Results for crystals that contain titanium: Young's modulus and bulk modulus

Below are the Young's modulus and bulk modulus of 8 crystals that contain titanium. All values come from calculations with MACE-MPA-0 in MACE.

| crystal | Young's modulus (GPa) | bulk modulus (GPa) |
|---|---|---|
| Ti3MoCN3 (Amm2) | 364.40 | 240.56 |
| HfTi2N3 (P2/m) | 361.19 | 255.61 |
| TiTaCo2Si2 (Pmn2_1) | 284.18 | 222.23 |
| Sr3Ti2RuO9 (P4/mmm) | 211.36 | 168.47 |
| TiTaAl4Co6 (Pmm2) | 209.12 | 193.09 |
| CaMgTi4O8 (Amm2) | 186.62 | 187.95 |
| Zr3Hf4TiO4 (Cm) | 178.39 | 172.25 |
| Ti4GaSn (P-6m2) | 167.24 | 134.88 |

- The highest Young's modulus belongs to Ti3MoCN3, at 364.40 GPa. The lowest Young's modulus belongs to Ti4GaSn, at 167.24 GPa.
- Crystals with a higher bulk modulus tend to have a higher Young's modulus as well, though not without exception.
- An exception can be seen in CaMgTi4O8 and Sr3Ti2RuO9. With a bulk modulus of 187.95 GPa against 168.47 GPa, CaMgTi4O8 has the higher bulk modulus, and still its Young's modulus is lower: 186.62 GPa against 211.36 GPa for Sr3Ti2RuO9.
- Averaged over the 3 crystals that contain oxygen, the Young's modulus comes to 192.12 GPa, compared with 277.23 GPa for the rest.